# Table of minimum direct gap, effective hole mass and formation energy for crystals that contain arsenic

Here is a table of 11 crystals that contain arsenic with their minimum direct gap, effective hole mass and formation energy, all calculated with r2SCAN+rVV10 in VASP.

```
crystal         structure  minimum direct gap (eV)  hole mass (mₑ)  formation energy (eV/atom)
LiMgAs       half-Heusler                     2.37            0.33                       -0.89
B6AsN5                R32                     2.07            0.45                       -0.79
Al4As3P                Pc                     1.71            0.29                       -0.63
B3AsN2                R32                     1.93            1.02                       -0.60
Al2GaAs3             Imm2                     2.01            0.22                       -0.55
Ga4As3P                Pc                     1.30            0.15                       -0.45
Pb4As2Te2S5          R-3m                     0.39            0.28                       -0.45
Al3SbAs2             P3m1                     1.18            0.26                       -0.44
Al2SbAs               R3m                     0.89            0.22                       -0.37
AlIn2SbAs2           Imm2                     0.43            0.09                       -0.32
BAsN2                 R3m                     1.58            1.39                       -0.16
```

BAsN2 has the highest formation energy, at -0.16 eV/atom, while LiMgAs has the lowest, at -0.89 eV/atom. Crystals with a higher formation energy tend to have a smaller minimum direct gap, though this is a tendency rather than a strict rule. The trend does not hold everywhere. BAsN2 has a higher formation energy than Pb4As2Te2S5 (-0.16 eV/atom vs. -0.45 eV/atom), and still its minimum direct gap (1.58 eV) is larger than that of Pb4As2Te2S5 (0.39 eV). Among the crystals, 3 contain antimony. Their average formation energy is -0.38 eV/atom, against -0.57 eV/atom for the rest of the table.